The table below lists the volume per atom and density of states near the Fermi level of 13 crystals that contain tin, as calculated with PBEsol in GPAW 26.7.0.

| crystal | volume per atom (Å³) | DOS within 0.2 eV of the Fermi level (states/eV per atom) |
|---|---|---|
| CoNiSn (P3m1) | 13.292 | 0.87 |
| NiSn (P6/mmm) | 16.773 | 0.62 |
| ZnPt2Sn (F-43m) | 16.260 | 0.49 |
| Ni2CuSn (R3m) | 12.855 | 0.49 |
| SnSbF (P-6m2) | 20.032 | 0.47 |
| Au3Pd3Sn2 (Amm2) | 17.078 | 0.46 |
| SnC (rock salt) | 13.264 | 0.41 |
| ScNbSn4 (F222) | 21.191 | 0.41 |
| Hg2Sn2Te3S (Pmmm) | 27.142 | 0.38 |
| PtSn2 (fluorite) | 22.365 | 0.35 |
| SnGeSiC (Cm) | 17.953 | 0.31 |
| CdSnSb2 (R3m) | 34.029 | 0.21 |
| Si4GeSn3 (P-43m) | 25.477 | 0.02 |

At the upper end of the range, CdSnSb2 reaches a volume per atom of 34.029 Å³. At the lower end stands Ni2CuSn, with 12.855 Å³. A larger volume per atom is, for the most part, accompanied by a lower density of states near the Fermi level. One departure from the trend concerns NiSn and SnC. With a volume per atom of 16.773 Å³, NiSn lies above SnC at 13.264 Å³, but its density of states near the Fermi level, 0.62 states/eV per atom, is higher than that of SnC, 0.41 states/eV per atom. The tendency is not followed by CoNiSn and Ni2CuSn either. For CoNiSn the volume per atom is 13.292 Å³ and for Ni2CuSn it is 12.855 Å³, so that CoNiSn has the larger volume per atom. Its density of states near the Fermi level, however, is higher: 0.87 states/eV per atom for CoNiSn against 0.49 states/eV per atom for Ni2CuSn. CoNiSn and SnC have nearly the same volume per atom (13.292 Å³ and 13.264 Å³) but clearly different values of density of states near the Fermi level (0.87 states/eV per atom and 0.41 states/eV per atom).